# Crystals that contain bromine: effective electron mass and maximum zone-centre phonon frequency without LO shift

The table below lists the effective electron mass and maximum zone-centre phonon frequency without LO shift of 13 crystals that contain bromine, all calculated with PBE+D3(BJ) in GPAW.

```json
[
  {"crystal": "AgSbBr4 (P2/m)", "electron mass (mₑ)": 0.646, "max. phonon at Γ, no LO shift (cm⁻¹)": 185},
  {"crystal": "LiBr (rock salt)", "electron mass (mₑ)": 0.350, "max. phonon at Γ, no LO shift (cm⁻¹)": 190},
  {"crystal": "ZnCd2Br6 (P-3m1)", "electron mass (mₑ)": 0.267, "max. phonon at Γ, no LO shift (cm⁻¹)": 195},
  {"crystal": "ZnGeBr6 (R3)", "electron mass (mₑ)": 0.550, "max. phonon at Γ, no LO shift (cm⁻¹)": 237},
  {"crystal": "AuBr (I4_1/amd)", "electron mass (mₑ)": 0.183, "max. phonon at Γ, no LO shift (cm⁻¹)": 239},
  {"crystal": "ZrAsBr (P3m1)", "electron mass (mₑ)": 0.812, "max. phonon at Γ, no LO shift (cm⁻¹)": 261},
  {"crystal": "In2PBr (Pmn2_1)", "electron mass (mₑ)": 0.302, "max. phonon at Γ, no LO shift (cm⁻¹)": 282},
  {"crystal": "MoAsBr (R3m)", "electron mass (mₑ)": 0.458, "max. phonon at Γ, no LO shift (cm⁻¹)": 308},
  {"crystal": "LiAlBr4 (P-4m2)", "electron mass (mₑ)": 0.220, "max. phonon at Γ, no LO shift (cm⁻¹)": 322},
  {"crystal": "MgHgBr4 (P-4m2)", "electron mass (mₑ)": 0.416, "max. phonon at Γ, no LO shift (cm⁻¹)": 327},
  {"crystal": "NbBr2Cl2 (Cm)", "electron mass (mₑ)": 1.688, "max. phonon at Γ, no LO shift (cm⁻¹)": 367},
  {"crystal": "Mg2PBr (R3m)", "electron mass (mₑ)": 0.190, "max. phonon at Γ, no LO shift (cm⁻¹)": 409},
  {"crystal": "In2BrClO2 (Pmm2)", "electron mass (mₑ)": 0.294, "max. phonon at Γ, no LO shift (cm⁻¹)": 607}
]
```

Sorting the crystals by effective electron mass does not bring any clear order to the maximum zone-centre phonon frequency without LO shift. The maximum zone-centre phonon frequency without LO shift ranges from 185 cm⁻¹ for AgSbBr4 up to 607 cm⁻¹ for In2BrClO2.